## Computed change in volume per atom, maximum gap near the Fermi level and distance to the site's neighbours for point defects in crystals that contain aluminium

We calculated the change in volume per atom, maximum gap near the Fermi level and distance to the site's neighbours of 11 point defects in crystals that contain aluminium with PBE, using VASP 6.6.1, and list them in the following table.

```
crystal      crystal structure                      defect  change in volume (%)  max. gap near the Fermi level (eV)  mean distance to neighbours (Å)
Al2Ga3As2P3                 Cm                    16.7% Hg                 1.916                                0.85                            2.611
Al2GaBAs4                   Pm  Ge-doped, cell of 32 atoms                 3.425                                0.34                            2.581
AlInP2                   P-4m2  Cd-doped, cell of 32 atoms                 1.390                                1.44                            2.567
Al5GaP6                   C222  Se-doped, cell of 24 atoms                 0.655                                1.49                            2.544
AlIn4P5                    R3m                      25% Zn                -4.964                                0.76                            2.427
AlAgSeS                     Cc                    12.5% Si                 0.578                                1.12                            2.372
ScAl2InN4                  I-4  Pb-doped, cell of 32 atoms                 1.579                                1.40                            2.324
GaAlN2                   P-4m2   S-doped, cell of 32 atoms                 4.468                                2.09                            2.304
ScAlN2                    P3m1                    11.1% Cd                 2.129                                2.63                            2.280
AlGa2N3                     Cm   P-doped, cell of 36 atoms                 3.762                                1.85                            2.223
AlBN2                       Cm                      25% Cd                 8.381                                2.15                            2.186
```

Ge-doped Al2GaBAs4 sits at the bottom of the maximum gap near the Fermi level range with 0.34 eV, and ScAlN2 with 11.1% Cd at the top with 2.63 eV. Across the table, a larger maximum gap near the Fermi level generally occurs with a smaller distance to the site's neighbours. The trend does not hold for Cd-doped AlInP2 and AlIn4P5 with 25% Zn, among others: Cd-doped AlInP2 has the larger maximum gap near the Fermi level of the two (1.44 eV against 0.76 eV) but a larger distance to the site's neighbours (2.567 Å against 2.427 Å).